Mean nearest-neighbour distance and density of crystals of two elements

For 8 crystals of two elements I calculated the mean nearest-neighbour distance and density with PBEsol, running the calculations in Quantum ESPRESSO 7.5. The table lists the results. Note on the mean atomic mass: it is derived from the formula, not from the calculations.

| crystal | mean nearest-neighbour distance (Å) | mean atomic mass (u) | density (g/cm³) |
|---|---|---|---|
| SrC2 (P-1) | 1.7582 | 37.2 | 3.3 |
| Sb2O5 (Cmcm) | 1.9860 | 46.2 | 5.5 |
| CaF2 (Pmc2_1) | 2.2494 | 26.0 | 3.1 |
| Ru2Pb3 (P-4c2) | 2.6616 | 164.7 | 13.3 |
| PtIr3 (P6_3/mmc) | 2.7096 | 192.9 | 22.3 |
| Ag2Se (antifluorite) | 2.7246 | 98.2 | 7.9 |
| ZrAl3 (I4/mmm) | 2.8175 | 43.0 | 4.2 |
| Na2Pt (P6_3/mmc) | 2.8725 | 80.4 | 6.5 |

If I rank the crystals by density and then by mean atomic mass, I get the same ranking both times. The density ranges from 3.1 g/cm³ for CaF2 up to 22.3 g/cm³ for PtIr3.